Calculated formation energy, mean nearest-neighbour distance and density of crystals that contain rhodium

This table gives calculated formation energy, mean nearest-neighbour distance and density for 16 crystals that contain rhodium. The method is PET-OMat-S, and the program is UPET 0.3.1.

```
crystal	structure	formation energy (eV/atom)	mean nearest-neighbour distance (Å)	density (g/cm³)
CoNiRhRu	Pm	0.10	2.5178	10.587
RhGe	NiAs type	-0.48	2.5332	8.994
LaRhSi3	I4mm	-0.84	2.5434	5.968
MnNiRhGe	F-43m	-0.29	2.5779	9.103
AlRh	R-3m	-0.73	2.5871	7.572
MnRh2Ge	Heusler	-0.43	2.6291	9.893
ZnRhIrGe	F-43m	-0.34	2.6355	12.760
NbAlRhRu	P4mm	-0.61	2.6383	9.034
Rh3Ru7	P3m1	-0.01	2.6417	12.179
Fe5Pd3Rh2	P4/mmm	-0.04	2.6479	9.833
RhRu3	Imm2	0.01	2.6508	12.195
RhIr	Pmmm	-0.01	2.7156	17.176
LaSmNi2Rh2	Imm2	-0.54	2.7490	9.733
RhPb	P6/mmm	-0.07	2.8218	11.945
Y3ScRh4	Im-3m	-0.85	2.9317	7.740
La2In8Rh	P4/mmm	-0.49	3.1031	7.621
```

Of all entries, CoNiRhRu shows the highest formation energy and Y3ScRh4 the lowest formation energy. The formation energy and the density tend to rise together: a higher formation energy usually comes with a higher density. CoNiRhRu and ZnRhIrGe go against the tendency. With 0.10 eV/atom against −0.34 eV/atom, the formation energy of CoNiRhRu is higher, while its density, 10.587 g/cm³, is lower than that of ZnRhIrGe, 12.760 g/cm³.